Below you'll find 10 crystals of two elements with their phonon-limited resistivity at 300 K and elastic constant C44. These are calculated values. The method was r2SCAN, run in the unnamed code.

| crystal | structure | resistivity from phonons at 300 K (μΩ cm) | C44 (GPa) |
|---|---|---|---|
| Li2F | CdI2 type | 8 | 4.1 |
| Li3Cu | Cu3Au type | 15 | 19.2 |
| LaS | rock salt | 18 | 25.0 |
| SnP | rock salt | 9 | 29.6 |
| AlAg | NiAs type | 10 | 34.4 |
| NiSb | NiAs type | 8 | 68.3 |
| ScSe | NiAs type | 35 | 75.9 |
| LaPt2 | cubic Laves | 27 | 76.0 |
| ZrAl3 | Cu3Au type | 10 | 82.0 |
| RhRu3 | P-6m2 | 9 | 149.0 |

Sorting by phonon-limited resistivity at 300 K doesn't bring the elastic constant C44 into any clear order.